## Calculated maximum instantaneous d-shell moment and maximum lasting d-shell moment of crystals that contain niobium

The maximum instantaneous d-shell moment and maximum lasting d-shell moment of 17 crystals that contain niobium were calculated with PBEsol+DMFT in w2dynamics and are listed below. Before these calculations, the structures had been relaxed with r2SCAN. DMFT describes the paramagnet at 600 K. Unlike the other columns, the mean atomic mass is not a result of the calculations but of the formula.

\begin{tabular}{lrrrr}
\hline
crystal & structure & max. instantaneous moment of a d shell (μB) & mean atomic mass (u) & max. lasting moment of a d shell (μB) \\
\hline
Sc2TaNbO8 & P2 & 1.35 & 40.98 & 0.000 \\
Li2TaNbO6 & R3 & 1.36 & 38.37 & 0.020 \\
NbO2 & I4\_1/a & 1.40 & 41.63 & 0.030 \\
Ta3NbN5 & Cm & 1.56 & 78.42 & 0.041 \\
NbRhSn & half-Heusler & 1.74 & 104.84 & 0.044 \\
LaLuNb2S8 & I-4 & 1.64 & 63.01 & 0.055 \\
TiNbC2 & R-3m & 1.65 & 41.20 & 0.058 \\
Ta3NbC5 & Cm & 1.63 & 77.31 & 0.060 \\
TaNb2WC2 & P3m1 & 1.69 & 95.77 & 0.061 \\
ZrNb2WN4 & P3m1 & 1.58 & 64.61 & 0.071 \\
TiNbSi2Ge2 & F222 & 1.72 & 57.03 & 0.083 \\
NbS & WC type & 1.72 & 62.48 & 0.112 \\
NbNi4P2 & P4\_2/mnm & 1.75 & 55.66 & 0.128 \\
Ta4Nb & I4/m & 1.73 & 163.34 & 0.128 \\
NbPt & CsCl type & 1.78 & 143.99 & 0.280 \\
Hf2NbVN4 & Cm & 1.77 & 69.61 & 0.437 \\
Ba2NbFeO6 & Fm-3m & 4.73 & 51.94 & 4.702 \\
\hline
\end{tabular}

The maximum instantaneous d-shell moment tends to be larger where the maximum lasting d-shell moment is larger. This does not hold for ZrNb2WN4 and NbRhSn. The maximum lasting d-shell moment of ZrNb2WN4, 0.071 μB, exceeds the 0.044 μB of NbRhSn, but the maximum instantaneous d-shell moment of ZrNb2WN4 is smaller: 1.58 μB against 1.74 μB. Of the crystals, 4 contain oxygen. Their mean maximum lasting d-shell moment is 1.188 μB, against 0.120 μB for the others. The largest maximum lasting d-shell moment belongs to Ba2NbFeO6, at 4.702 μB. The smallest belongs to Sc2TaNbO8, at 0.000 μB.